## Calculated densities of states near the Fermi level of crystals of space group R-3m

Consider the 15 crystals of space group R-3m in the table below, whose densities of states near the Fermi level have been obtained from PBE calculations run in SIESTA 5.4.2. The crystal structures used here had been relaxed beforehand with another method, r2SCAN. Note that the column for the mean atomic mass comes from the formula alone and not from the calculations.

| crystal | mean atomic mass (u) | DOS within 0.2 eV of the Fermi level (states/eV per atom) |
|---|---|---|
| MgGeP2 | 40 | 0.489 |
| TiMoC2 | 42 | 0.335 |
| Ti2Nb3N5 | 44 | 0.446 |
| Zr2Nb3N5 | 53 | 0.426 |
| Mo2BC | 54 | 0.383 |
| Nb3Ru2N5 | 55 | 0.308 |
| Ru5Si4Ge | 69 | 0.148 |
| Hf2Nb3N5 | 71 | 0.398 |
| NaCu4Sb2 | 74 | 0.244 |
| TiNbAl2Ru4 | 75 | 0.553 |
| AlCu6Ir | 75 | 0.511 |
| NaAg4Sb2 | 100 | 0.280 |
| CdPbTe2 | 144 | 0.083 |
| NaPt4Sb2 | 150 | 0.530 |
| NaAu4Sb2 | 151 | 0.264 |

No clear connection between the mean atomic mass and the density of states near the Fermi level can be read from these values.